This table lists the band gap, lattice parameter c, volume per atom and density of 7 crystals of space group R-3c that contain oxygen, calculated with WC in Quantum ESPRESSO.

```
crystal  band gap (eV)  c (Å)  volume per atom (Å³)  density (g/cm³)
Al2O3             5.89  13.04                  8.62              3.9
ScAlO3            3.99  12.46                  9.46              4.2
ScBO3             4.27  15.22                  9.95              3.5
InBO3             2.85  15.44                 10.46              5.5
LaAlO3            3.94  13.08                 10.87              6.5
NiBiO3            0.00  12.72                 10.91              9.6
LiBiO3            0.63  14.24                 12.09              7.3
```

LiBiO3 comes out on top for volume per atom with 12.09 Å³, while Al2O3 sits at the bottom with 8.62 Å³. Crystals with a larger volume per atom tend to have a smaller band gap. ScBO3 and ScAlO3 go against the trend. With 9.95 Å³ against 9.46 Å³, ScBO3 has the larger volume per atom, yet its band gap of 4.27 eV is larger than the 3.99 eV of ScAlO3.